We used Quantum ESPRESSO with LDA to calculate the density and mean nearest-neighbour distance of 13 crystals that contain cobalt. The table shows what came out.

| crystal | density (g/cm³) | mean nearest-neighbour distance (Å) |
|---|---|---|
| SrCo2Si2 (I4/mmm) | 5.6 | 2.4016 |
| CoNi3Si8 (Pmmm) | 5.1 | 2.2865 |
| TiCo (CsCl type) | 7.3 | 2.5114 |
| ZrCo6Si4Ge2 (P3m1) | 7.6 | 2.3426 |
| CoSi (CsCl type) | 7.1 | 2.3613 |
| CoAu6Si (P4/mmm) | 16.9 | 2.7734 |
| ZrCo6Si5Ge (P6mm) | 7.3 | 2.3380 |
| CoPtRuMoSi8 (P2/m) | 6.5 | 2.3464 |
| CoPtMo2Si8 (P2/m) | 6.4 | 2.3557 |
| ZrCo2Si2 (I4/mmm) | 6.9 | 2.3294 |
| TiCoSb (half-Heusler) | 7.9 | 2.4977 |
| Zr12MnCoTe4 (P-62m) | 7.9 | 2.7605 |
| CoGe (CsCl type) | 9.4 | 2.4690 |

Of all the crystals in the table, CoAu6Si has the largest mean nearest-neighbour distance (2.7734 Å) and CoNi3Si8 the smallest (2.2865 Å). Most of the time, the crystals whose mean nearest-neighbour distance is larger are also the ones whose density is higher. SrCo2Si2 and ZrCo6Si5Ge depart from this pattern. The mean nearest-neighbour distance is larger for SrCo2Si2 (2.4016 Å) than for ZrCo6Si5Ge (2.3380 Å), yet the density of SrCo2Si2, at 5.6 g/cm³, is lower than the 7.3 g/cm³ found for ZrCo6Si5Ge. If we only looked at the mean nearest-neighbour distance, CoAu6Si and Zr12MnCoTe4 would seem alike (2.7734 Å and 2.7605 Å), but the density separates them clearly (16.9 g/cm³ against 7.9 g/cm³).